Worked example: density of states near the Fermi level and volume per atom of crystals of space group P-62m

Consider 6 crystals of space group P-62m. For each of them, density of states near the Fermi level and volume per atom were calculated with PBEsol, using the unnamed plane-wave code, and the results are collected in the table.

```
crystal  DOS within 0.2 eV of the Fermi level (states/eV per atom)  volume per atom (Å³)
TiO                                                          0.152                10.063
HfO                                                          0.033                12.251
ZrO                                                          0.052                12.584
TiReSi                                                       0.240                14.088
ThGaRh                                                       0.626                19.741
ScHf5                                                        0.653                21.722
```

Next, set volume per atom against density of states near the Fermi level. On the whole, the crystals with a larger volume per atom are those with a higher density of states near the Fermi level. HfO runs against this trend. Its volume per atom is larger than that of TiO (12.251 Å³ against 10.063 Å³), yet its density of states near the Fermi level is lower (0.033 states/eV per atom against 0.152 states/eV per atom). Consider the series TiO 10.063 Å³, ZrO 12.584 Å³, HfO 12.251 Å³. One element moves down its group at each step, yet the volume per atom does not change in one direction throughout.